This table gives the maximum lasting d-shell moment and maximum instantaneous d-shell moment of 12 crystals that contain zirconium. The figures were calculated, using PBEsol+DMFT within w2dynamics. Before these calculations, the structures were relaxed using r2SCAN, which is not the method used for the values here. The DMFT results are for the paramagnetic state at 600 K. The mean atomic mass in the table is not a calculated result. It follows directly from the chemical formula.

| crystal | mean atomic mass (u) | max. lasting moment of a d shell (μB) | max. instantaneous moment of a d shell (μB) |
|---|---|---|---|
| Zr3VN4 (Pm-3m) | 47.58 | 2.51 | 2.7 |
| ZrNiO3 (R-3) | 39.58 | 1.88 | 1.9 |
| ZrHfVN3 (P3m1) | 60.45 | 1.76 | 2.3 |
| Sr2ZrRuO6 (I4/m) | 46.35 | 1.69 | 2.0 |
| ZrTaVSi6 (P2) | 54.63 | 0.17 | 1.9 |
| ZrTa8Nb (P-1) | 163.17 | 0.15 | 1.7 |
| ZrNb2CN2 (Imm2) | 52.84 | 0.08 | 1.6 |
| Zr3Hf4TiO4 (Cm) | 91.62 | 0.08 | 1.5 |
| ZrNb3C4 (Cmmm) | 52.25 | 0.06 | 1.7 |
| ZrNbC2 (R-3m) | 52.04 | 0.05 | 1.6 |
| ZrRhAs (half-Heusler) | 89.69 | 0.00 | 1.2 |
| MgZrTiO5 (Cmc2_1) | 30.42 | 0.00 | 1.2 |

There is a tendency, rather than a strict rule, for a larger maximum instantaneous d-shell moment to accompany a larger maximum lasting d-shell moment. One case running against this is Sr2ZrRuO6, whose maximum instantaneous d-shell moment (2.0 μB) exceeds that of ZrNiO3 (1.9 μB) while its maximum lasting d-shell moment (1.69 μB) is smaller than that of ZrNiO3 (1.88 μB). Averaged over the 3 crystals that contain vanadium, the maximum lasting d-shell moment is 1.48 μB. For the remaining crystals it is 0.44 μB.